Using VASP at the r2SCAN+rVV10 level, we calculated the effective electron mass and minimum direct gap of 6 crystals that contain zirconium. The values are listed below. Before these calculations, all structures were relaxed using PBE. The mean atomic mass is determined by the formula and does not depend on the calculations.

| crystal | structure | electron mass (mₑ) | minimum direct gap (eV) | mean atomic mass (u) |
|---|---|---|---|---|
| Mg2Zr3O8 | P6_3mc | 1.94 | 4.619 | 34.6 |
| Ba3ZrHf2O9 | P4/mmm | 0.55 | 4.036 | 66.9 |
| ZrHfSnO6 | P3m1 | 0.69 | 3.496 | 53.8 |
| Sc2ZrPbO6 | Pmn2_1 | 5.23 | 3.455 | 48.4 |
| Sr2ZrPbO6 | C2/m | 0.38 | 2.355 | 57.0 |
| Zr3HfS8 | P-42m | 0.51 | 1.249 | 59.1 |

On the whole, the mean atomic mass is lower where the effective electron mass is larger. The trend does not hold everywhere. Compare Ba3ZrHf2O9 and Sr2ZrPbO6, with an effective electron mass of 0.55 mₑ and 0.38 mₑ respectively. Although Ba3ZrHf2O9 has the larger effective electron mass, its mean atomic mass of 66.9 u is higher than the 57.0 u found for Sr2ZrPbO6. At the top of the range for effective electron mass is Sc2ZrPbO6, with 5.23 mₑ. At the bottom is Sr2ZrPbO6, with 0.38 mₑ.